We calculated the shear modulus, Debye temperature and volume per atom of 15 crystals that contain palladium with MACE-MPA-0, using MACE. The results are collected in the table.

```
crystal	structure	shear modulus (GPa)	elastic Debye temperature (K)	volume per atom (Å³)
Pd4Se5S3	R3	22	230	19.4
SrZrAl4Pd4	P4mm	23	239	18.7
PdTe2	Pa-3	23	192	25.1
LiPd	CsCl type	31	294	13.5
Pd5Pt3Ge8	Pm	42	261	16.6
NiPdGe2	P2_1/m	42	301	15.1
ScPdIr	Imma	49	272	17.2
PdPt3	R-3m	56	235	15.6
CoPd8	I4/mmm	56	303	15.0
NiPdSi2	P2_1/m	66	437	13.4
Ni2PdPt	R3m	74	336	13.5
FeNi2Pd	R3m	79	419	12.6
MnFePd3Pt3	P2/m	79	322	15.1
MnFe2Ni6Pd3	Pmm2	86	437	12.6
MnNi6Pd	P4/mmm	89	457	11.8
```

On the whole, a higher Debye temperature goes together with a higher shear modulus in this table. Compare LiPd with PdPt3. The Debye temperature of LiPd is higher (294 K against 235 K), while its shear modulus is lower (31 GPa against 56 GPa), contrary to the tendency. Another such case is NiPdSi2 compared with MnFePd3Pt3. The Debye temperature of NiPdSi2, 437 K, is higher than the 322 K found for MnFePd3Pt3, yet the shear modulus of NiPdSi2 (66 GPa) is lower than that of MnFePd3Pt3 (79 GPa).